## Calculated volume per atom and net spin moment per atom for crystals that contain manganese

I calculated the volume per atom and net spin moment per atom of 19 crystals that contain manganese with PBE, using VASP 6.6.1, and collected the results in the following table.

```
crystal       structure  volume per atom (Å³)  net moment per atom (μB)
MnNi3Ge2           Pnma                  12.7                      0.00
Ta3MnRu4C2       P4/mbm                  12.9                      0.00
Y2Mn12GaGe11       P6mm                  14.6                      0.89
Mn3FeC3            Cmcm                   8.4                      1.05
PrMnSO2          P4/mmm                  14.5                      1.18
La3Mn8B6           Fmmm                  12.9                      0.82
MgMnRh4O8         F-43m                  11.5                      0.36
Sc5Mn2B7           Cmmm                  13.0                      0.00
MnB3C            P2_1/c                   7.2                      0.00
Li2MgMn3O8         R-3m                  10.1                      0.64
Lu2MnGa8         P4/mmm                  18.1                      0.00
Mn2FeSn2           Pnma                  16.6                      1.43
Zr4Mn2C           Fd-3m                  17.1                      0.46
MnPdGe4          I4/mcm                  16.7                      0.00
Sr2MnFeO6         Fm-3m                  11.5                      0.69
Hf2Mn4Si5          Ibam                  13.5                      0.00
V3Mn3Si2Ge         Ima2                  12.7                      0.03
SrMn3Ni6P5     P6_3/mmc                  13.1                      0.00
Mn3NiAs8           P2/m                  15.9                      0.17
```

Splitting the table into the 3 crystals that contain iron and the rest gave a mean net spin moment per atom of 1.06 μB for the first group and 0.28 μB for the second. The net spin moment per atom and the volume per atom did not appear to be related in any clear way.

PBE usually gives volumes slightly larger than measured ones, and therefore densities that are slightly too low.